# Maximum zone-centre phonon frequency without LO shift and longitudinal speed of sound in crystals that contain hafnium, computed values

For 9 crystals that contain hafnium, maximum zone-centre phonon frequency without LO shift and longitudinal speed of sound were computed using PET-OMat-S+D3(BJ) in UPET 0.3.1, and the results are collected below.

\begin{tabular}{lrr}
\hline
crystal & max. phonon at Γ, no LO shift (cm⁻¹) & longitudinal speed of sound (km/s) \\
\hline
HfTi2VO8 (Cm) & 868.31 & 6.865 \\
HfVO4 (P2\_1) & 748.71 & 6.422 \\
BaHfFe2O6 (R3) & 659.22 & 5.511 \\
Hf3Si3N8 (P-6) & 957.82 & 5.502 \\
Hf5GeN8 (Pm) & 873.40 & 4.870 \\
Hf3Si3P8 (C2) & 438.32 & 4.853 \\
Hf2InPt2Sb (I-42d) & 196.09 & 4.292 \\
Hf2AgIrSn2 (R3m) & 184.79 & 4.077 \\
Hf3Si3As8 (C2) & 354.14 & 3.997 \\
\hline
\end{tabular}

The maximum zone-centre phonon frequency without LO shift ranges from 184.79 cm⁻¹ for Hf2AgIrSn2 to 957.82 cm⁻¹ for Hf3Si3N8. Broadly, where the longitudinal speed of sound is higher, the maximum zone-centre phonon frequency without LO shift is higher too. Compare HfTi2VO8 with Hf3Si3N8. The longitudinal speed of sound of HfTi2VO8 is 6.865 km/s, that of Hf3Si3N8 5.502 km/s, and yet the maximum zone-centre phonon frequency without LO shift of HfTi2VO8 (868.31 cm⁻¹) is lower than that of Hf3Si3N8 (957.82 cm⁻¹). The longitudinal speed of sound hardly separates Hf5GeN8 (4.870 km/s) from Hf3Si3P8 (4.853 km/s), yet the maximum zone-centre phonon frequency without LO shift does: 873.40 cm⁻¹ against 438.32 cm⁻¹. These calculations say nothing about whether every crystal here can be made. Several may exist only on paper.